# A table of crystals of space group P3m1 with their formation energy, lattice parameter a, density and net spin moment per atom

We calculated the formation energy, lattice parameter a, density and net spin moment per atom of 9 crystals of space group P3m1 with PBE+D3(BJ) in GPAW, and the table collects the results.

| crystal | formation energy (eV/atom) | a (Å) | density (g/cm³) | net moment per atom (μB) |
|---|---|---|---|---|
| ReTeSe | 0.0644 | 3.3393 | 10.27 | 0.033 |
| Re2TeSe2S | -0.0960 | 3.2740 | 9.69 | 0.049 |
| VWTe2SeS | -0.4780 | 3.3570 | 7.99 | 0.140 |
| ZrHfVTe6 | -0.6548 | 3.7899 | 7.53 | 0.136 |
| Ta2Re2SeS7 | -0.7630 | 3.2600 | 7.92 | 0.016 |
| V2Mo2TeS7 | -0.8927 | 3.1913 | 5.08 | 0.125 |
| TiReW2S8 | -0.9002 | 3.1967 | 6.80 | 0.030 |
| Ti2ReWS8 | -0.9792 | 3.2347 | 5.64 | 0.041 |
| ZrVSe3S | -1.0569 | 3.5342 | 5.44 | 0.171 |

The density and the formation energy tend to rise together: a higher density usually means a higher formation energy. Ti2ReWS8 and V2Mo2TeS7 go against this tendency: Ti2ReWS8 has the higher density (5.64 g/cm³ against 5.08 g/cm³), yet its formation energy, -0.9792 eV/atom, is lower than that of V2Mo2TeS7, -0.8927 eV/atom. The highest density belongs to ReTeSe, at 10.27 g/cm³. The lowest belongs to V2Mo2TeS7, at 5.08 g/cm³. Of the crystals listed, 5 contain selenium. Their mean density is 8.26 g/cm³, compared with 6.26 g/cm³ for the others.